**Crystals of space group Cmcm that contain iodine: lattice parameter b, volume per atom and density**

AM05 calculations performed in SIESTA provide the lattice parameter b, volume per atom and density of the 6 crystals of space group Cmcm that contain iodine collected here.

| crystal | b (Å) | volume per atom (Å³) | density (g/cm³) |
|---|---|---|---|
| CsCu2I3 | 13.4789 | 35.23 | 5.034 |
| AgPbI3 | 14.4078 | 34.94 | 6.613 |
| InPbI3 | 14.9601 | 40.02 | 5.832 |
| TlPbI3 | 15.0667 | 40.54 | 6.491 |
| SrTlI3 | 15.0895 | 41.78 | 5.348 |
| CsPbI3 | 15.3075 | 44.92 | 5.330 |

A larger lattice parameter b is, for most entries, accompanied by a larger volume per atom. AgPbI3 and CsCu2I3 run counter to this tendency. With 14.4078 Å, AgPbI3 has a larger lattice parameter b than CsCu2I3 with 13.4789 Å, but a smaller volume per atom: 34.94 Å³ compared with 35.23 Å³. The largest lattice parameter b in the table belongs to CsPbI3 (15.3075 Å), the smallest lattice parameter b to CsCu2I3 (13.4789 Å).